This table covers 11 crystals that contain selenium. For each one it gives the formation energy and band gap. We calculated these with PBEsol+D3(BJ), using SIESTA.

<table>
<tr><th>crystal</th><th>structure</th><th>formation energy (eV/atom)</th><th>band gap (eV)</th></tr>
<tr><td>Na4Mg2SeS3</td><td>Fmm2</td><td>−1.214</td><td>2.75</td></tr>
<tr><td>Zn2SeS</td><td>F-43m</td><td>−0.629</td><td>1.74</td></tr>
<tr><td>Zn2SeS</td><td>P3m1</td><td>−0.672</td><td>1.60</td></tr>
<tr><td>Al2SeS</td><td>R3m</td><td>−0.774</td><td>1.06</td></tr>
<tr><td>Mg2HgTe2Se</td><td>I-4m2</td><td>−0.633</td><td>1.01</td></tr>
<tr><td>Cd2SeS</td><td>P3m1</td><td>−0.567</td><td>0.74</td></tr>
<tr><td>AlHgAsSe</td><td>R3m</td><td>−0.319</td><td>0.49</td></tr>
<tr><td>ZnHgSe2</td><td>P-4m2</td><td>−0.317</td><td>0.21</td></tr>
<tr><td>Cu2ZnSnSe4</td><td>I-4</td><td>−0.210</td><td>0.00</td></tr>
<tr><td>Hg2SeS</td><td>P3m1</td><td>−0.244</td><td>0.00</td></tr>
<tr><td>Cu2HgSnSe4</td><td>I-4</td><td>−0.137</td><td>0.00</td></tr>
</table>

In the series Zn2SeS (P3m1) 1.60 eV, Cd2SeS 0.74 eV, Hg2SeS 0.00 eV, one element moves down its group. The band gap goes down every time. Crystals with a higher formation energy mostly have a smaller band gap. This is a trend, not a strict rule. Zn2SeS (F-43m) and Al2SeS go against this trend. The formation energy of Zn2SeS (F-43m) is higher (−0.629 eV/atom against −0.774 eV/atom). But its band gap is larger (1.74 eV against 1.06 eV). Taking only the 6 crystals that contain sulfur, the mean band gap is 1.31 eV. Taking all the others, it is 0.34 eV.